**Point defects in crystals that contain fluorine and their outward shift of the neighbours and maximum shift of a host atom**

The table below lists the outward shift of the neighbours and maximum shift of a host atom of 8 point defects in crystals that contain fluorine. All values were calculated with PBE in VASP 6.6.1.

| crystal | crystal structure | defect | mean outward shift of neighbours (Å) | max. shift of a host atom (Å) |
|---|---|---|---|---|
| MgZnF4 | Cmmm | F vacancy (next to 2 Mg and 1 Zn), −2% biaxial strain in the (001) plane, cell of 23 atoms | -0.070 | 0.5 |
| VF2 | P4_2/mnm | V vacancy, cell of 23 atoms | 0.198 | 0.3 |
| FeCoF4 | Cmmm | Co vacancy, cell of 23 atoms | 0.189 | 0.2 |
| MgNiF4 | Cmmm | Mg vacancy, cell of 23 atoms | 0.167 | 0.2 |
| TlBiF4 | P2_1 | Tl-on-Bi antisite, cell of 24 atoms | -0.072 | 0.2 |
| ZrNbF6 | Fm-3m | Nb vacancy, cell of 31 atoms | 0.150 | 0.2 |
| Mg3ZnF8 | Pmmm | Zn-on-Mg antisite (site 2 of 3), cell of 36 atoms | 0.040 | 0.1 |
| Rb2CaMgF6 | Fm-3m | F vacancy, cell of 29 atoms | 0.024 | 0.0 |

The outward shift of the neighbours ranges from -0.072 Å for the Tl-on-Bi antisite in TlBiF4 to 0.198 Å for the V vacancy in VF2. In this table, the maximum shift of a host atom and the outward shift of the neighbours show no clear relation.